Density of states near the Fermi level and change in volume per atom for a set of point defects in crystals that contain hafnium

The table lists the density of states near the Fermi level and change in volume per atom of 13 point defects in crystals that contain hafnium. All values were calculated with PBE in VASP 6.6.1.

<table>
<tr><th>crystal</th><th>crystal structure</th><th>defect</th><th>DOS within 0.4 eV of the Fermi level (states/eV per atom)</th><th>change in volume (%)</th></tr>
<tr><td>ZrHfTiN3</td><td>I4mm</td><td>16.7% O</td><td>0.38</td><td>0.258</td></tr>
<tr><td>HfTaSi</td><td>Fmmm</td><td>25% Nb</td><td>0.54</td><td>0.251</td></tr>
<tr><td>Hf2Ti3N5</td><td>R-3m</td><td>6.67% C</td><td>0.37</td><td>0.539</td></tr>
<tr><td>HfPd2</td><td>I4/mmm</td><td>Au-doped, cell of 27 atoms</td><td>0.51</td><td>0.507</td></tr>
<tr><td>HfAl</td><td>P4/mmm</td><td>25% Nb</td><td>0.65</td><td>-2.896</td></tr>
<tr><td>HfSi2</td><td>Fddd</td><td>V-doped, cell of 36 atoms</td><td>0.32</td><td>-1.702</td></tr>
<tr><td>HfTaAlC</td><td>P-3m1</td><td>In-doped, cell of 32 atoms</td><td>0.33</td><td>1.023</td></tr>
<tr><td>Hf2Cu</td><td>I4/mmm</td><td>Zr-doped, cell of 27 atoms</td><td>0.60</td><td>0.206</td></tr>
<tr><td>ZrHfN2</td><td>P-6m2</td><td>25% C</td><td>0.26</td><td>2.025</td></tr>
<tr><td>Hf3N2</td><td>R-3m</td><td>Zr-doped, cell of 35 atoms</td><td>0.37</td><td>0.234</td></tr>
<tr><td>HfC</td><td>rock salt</td><td>Si-doped, cell of 54 atoms</td><td>0.15</td><td>1.752</td></tr>
<tr><td>Zr3HfN4</td><td>Pmmm</td><td>16.7% Bi</td><td>0.32</td><td>4.970</td></tr>
<tr><td>Hf2S</td><td>P6_3/mmc</td><td>25% Zr, −0.8% biaxial strain in the (0001) plane</td><td>0.47</td><td>0.599</td></tr>
</table>

In most pairs of crystals, the one with the larger change in volume per atom had the lower density of states near the Fermi level. Hf2S with 25% Zr and V-doped HfSi2 did not fit this. The change in volume per atom of Hf2S with 25% Zr was larger (0.599 % against -1.702 %), but its density of states near the Fermi level, 0.47 states/eV per atom, was higher than the 0.32 states/eV per atom of V-doped HfSi2. Another exception was found for Au-doped HfPd2, which had a larger change in volume per atom than Zr-doped Hf3N2 (0.507 % and 0.234 %) but a density of states near the Fermi level that was higher (0.51 states/eV per atom and 0.37 states/eV per atom).